For 8 crystals of two elements, we report the formation energy and bulk modulus as obtained from calculations with PBEsol, run in the unnamed plane-wave code. The column with the mean atomic mass is taken from the formula of each crystal rather than from the calculations.

| crystal | structure | formation energy (eV/atom) | mean atomic mass (u) | bulk modulus (GPa) |
|---|---|---|---|---|
| Be2C | antifluorite | -0.259 | 10 | 206 |
| Ti3Al | P6_3/mmc | -0.284 | 43 | 122 |
| ScAg | CsCl type | -0.304 | 76 | 92 |
| CoGa | CsCl type | -0.332 | 64 | 201 |
| NiGe | Pnma | -0.371 | 66 | 154 |
| SnS | Cmcm | -0.477 | 75 | 41 |
| TaC | rock salt | -0.677 | 96 | 344 |
| ScPd | CsCl type | -0.897 | 76 | 124 |

The formation energies and mean atomic masses in the table broadly move in opposite directions, so that a crystal with a higher formation energy usually has a lower mean atomic mass. One departure from this trend is ScAg: its formation energy of -0.304 eV/atom is higher than that of NiGe (-0.371 eV/atom), yet its mean atomic mass, 76 u, is higher than the 66 u of NiGe. The formation energy is highest for Be2C, with -0.259 eV/atom, and lowest for ScPd, with -0.897 eV/atom.